## Volume per atom, density of states near the Fermi level and density in crystals that contain titanium, computed values

Here you find calculated volume per atom, density of states near the Fermi level and density for 7 crystals that contain titanium. The method is PBEsol, and the program is Quantum ESPRESSO.

```
crystal            volume per atom (Å³)  DOS within 0.2 eV of the Fermi level (states/eV per atom)  density (g/cm³)
TiHgPd2 (Heusler)                 15.98                                                       0.85           11.981
ZrTi2C (P6_3/mmc)                 15.13                                                       0.66            5.459
Ti2AlCo2Ir (Amm2)                 13.11                                                       0.74            9.140
TiBiO3 (R-3c)                     11.89                                                       0.42            8.518
TiWN (P4/nmm)                     11.71                                                       0.80           11.614
ZrTi2VC4 (C2/m)                   10.32                                                       0.28            5.754
Ti2Nb3N5 (I4/mmm)                 10.06                                                       0.43            7.337
```

TiHgPd2 has the highest density of states near the Fermi level in the table, with 0.85 states/eV per atom. ZrTi2VC4 has the lowest density of states near the Fermi level, with 0.28 states/eV per atom. Crystals with a higher density of states near the Fermi level tend to have a higher density as well. The trend is not strict. For ZrTi2C the density of states near the Fermi level is 0.66 states/eV per atom, for TiBiO3 it is 0.42 states/eV per atom. So ZrTi2C has the higher density of states near the Fermi level. But the density of ZrTi2C (5.459 g/cm³) is lower than that of TiBiO3 (8.518 g/cm³).